**Crystals of space group C2/m and their density of states near the Fermi level and Fermi velocity**

We ran LDA calculations in FLEUR on 13 crystals of space group C2/m, and what you see in the table are the resulting density of states near the Fermi level and Fermi velocity. We took the structures as relaxed with PBEsol and then ran the calculations on them. Keep in mind that the mean atomic mass comes from the formula, not from the calculations.

```
crystal	DOS within 0.2 eV of the Fermi level (states/eV per atom)	mean atomic mass (u)	mean Fermi velocity (×10⁵ m/s)
Al3Ni	0.46	34.9	6.70
Al3Cu	0.35	36.1	11.09
Al3Ir	0.31	68.3	6.05
Al3Pt	0.33	69.0	8.08
TiNbMo2	1.09	83.2	4.59
MgIn2	0.41	84.6	11.54
GaInSbAs	0.38	95.3	10.27
Cu2AgIr	0.66	106.8	4.01
TaNbMo2	0.65	116.4	6.76
NbWMo2	0.46	117.2	7.46
AgIrRu2	1.33	125.6	3.02
CoCuAu2	1.09	129.1	2.59
AgPt2Ir	1.36	172.6	2.75
```

Among these crystals, AgPt2Ir has the highest density of states near the Fermi level, 1.36 states/eV per atom, while Al3Ir has the lowest, 0.31 states/eV per atom. A crystal with a higher density of states near the Fermi level here usually has a lower Fermi velocity, though it isn't a strict rule. Against the trend, MgIn2 has a higher density of states near the Fermi level than Al3Ir, 0.41 states/eV per atom against 0.31 states/eV per atom, and a Fermi velocity that is higher, 11.54 ×10⁵ m/s against 6.05 ×10⁵ m/s. Take the 3 crystals that contain silver. Their mean density of states near the Fermi level is 1.12 states/eV per atom. For the remaining crystals it's 0.55 states/eV per atom.